Values of maximum gap near the Fermi level and substitution energy for a set of point defects in crystals that contain tungsten

All values in the table come from LDA calculations in VASP, and they cover the maximum gap near the Fermi level and substitution energy of 7 point defects in crystals that contain tungsten.

<table>
<tr><th>crystal</th><th>crystal structure</th><th>defect</th><th>max. gap near the Fermi level (eV)</th><th>substitution energy (eV)</th></tr>
<tr><td>WO3</td><td>P4/nmm</td><td>F-doped, −0.8% biaxial strain in the (001) plane, cell of 32 atoms</td><td>0.6</td><td>-0.98</td></tr>
<tr><td>WMoO6</td><td>P4mm</td><td>Nb-doped, cell of 32 atoms</td><td>0.4</td><td>0.03</td></tr>
<tr><td>WMoS4</td><td>P-6m2</td><td>V-doped, cell of 24 atoms</td><td>0.6</td><td>0.04</td></tr>
<tr><td>WSe2</td><td>P6_3/mmc</td><td>Sn-doped, cell of 24 atoms</td><td>0.4</td><td>2.90</td></tr>
<tr><td>WTe2</td><td>–</td><td>Sb-doped, sheet, cell of 36 atoms</td><td>0.2</td><td>3.02</td></tr>
<tr><td>Ba3W2O9</td><td>R-3c</td><td>K-doped, cell of 28 atoms</td><td>3.5</td><td>4.69</td></tr>
<tr><td>WS2</td><td>P6_3/mmc</td><td>Te-doped, cell of 24 atoms</td><td>0.4</td><td>6.18</td></tr>
</table>

The substitution energy and the maximum gap near the Fermi level don't seem to be related in any clear way here.

For the defects, I assumed neutral charge, with energies given for exchange of atoms with the pure elements.